## Crystals of space group Fmm2 that contain sulfur: lattice parameter a, lattice parameter b and formation energy

Given below are lattice parameter a, lattice parameter b and formation energy of 14 crystals of space group Fmm2 that contain sulfur, as calculated with HSE06 using the unnamed code.

| crystal | a (Å) | b (Å) | formation energy (eV/atom) |
|---|---|---|---|
| TiZnCu2Se2S2 | 7.7742 | 7.8198 | −0.819 |
| MgCu2SiSe2S2 | 7.8198 | 7.8758 | −0.766 |
| CdCu2SiSe2S2 | 7.8971 | 7.9673 | −0.591 |
| MgAg2GeSe2S2 | 7.9392 | 8.1511 | −0.590 |
| ZnCu2SnSe2S2 | 7.8200 | 7.9244 | −0.551 |
| CdCu2SnSe2S2 | 8.0933 | 8.1404 | −0.518 |
| Cu2HgSiSe2S2 | 7.9030 | 7.9788 | −0.470 |
| ZnCu2PbSe2S2 | 7.9197 | 8.0088 | −0.438 |
| ZnAg2GeSe2S2 | 7.6785 | 7.9198 | −0.435 |
| CdAg2GeSe2S2 | 8.0414 | 8.2547 | −0.420 |
| Pb2Se3S | 7.7629 | 9.0104 | −0.340 |
| Ag2HgGeSe2S2 | 8.0656 | 8.2682 | −0.300 |
| Sn2Se3S | 7.5217 | 8.9225 | −0.172 |
| Ge2Se3S | 7.0196 | 8.6111 | 0.044 |

Of all entries, CdCu2SnSe2S2 has the largest lattice parameter a (8.0933 Å) and Ge2Se3S the smallest (7.0196 Å). No clear relation between the lattice parameter a and the formation energy is seen in this table. A steady rise in lattice parameter a is seen as one element moves down its group: Ge2Se3S 7.0196 Å, Sn2Se3S 7.5217 Å, Pb2Se3S 7.7629 Å.